For this report I calculated the formation energy and minimum direct gap of 8 crystals that contain arsenic, using PBEsol in Quantum ESPRESSO, and the results are gathered in the table below. The column for mean atomic mass follows from the formula alone and did not need any calculation.

| crystal | formation energy (eV/atom) | mean atomic mass (u) | minimum direct gap (eV) |
|---|---|---|---|
| K3Na3Au6As4 (Cm) | -0.37 | 104.2 | 0.34 |
| GaB2As3 (Imm2) | 0.00 | 52.7 | 0.68 |
| Al4InAs3P2 (R3m) | -0.41 | 50.9 | 1.10 |
| Ga4AsP3 (R3m) | -0.38 | 55.8 | 1.21 |
| Al4As3P (Pmm2) | -0.47 | 45.5 | 1.29 |
| Ca4As2O (I4/mmm) | -1.77 | 46.6 | 1.33 |
| Al6AsP5 (Pm) | -0.55 | 32.6 | 1.33 |
| MgSiAs2O8 (Amm2) | -1.71 | 27.5 | 2.34 |

The data suggest that the minimum direct gap tends to decrease as the formation energy increases, even if not every crystal follows this. One exception concerns GaB2As3 and K3Na3Au6As4. The formation energy is higher for GaB2As3 (0.00 eV/atom) than for K3Na3Au6As4 (-0.37 eV/atom), while the minimum direct gap of GaB2As3, at 0.68 eV, is larger than that of K3Na3Au6As4, at 0.34 eV. The formation energy is highest for GaB2As3, at 0.00 eV/atom, and lowest for Ca4As2O, at -1.77 eV/atom.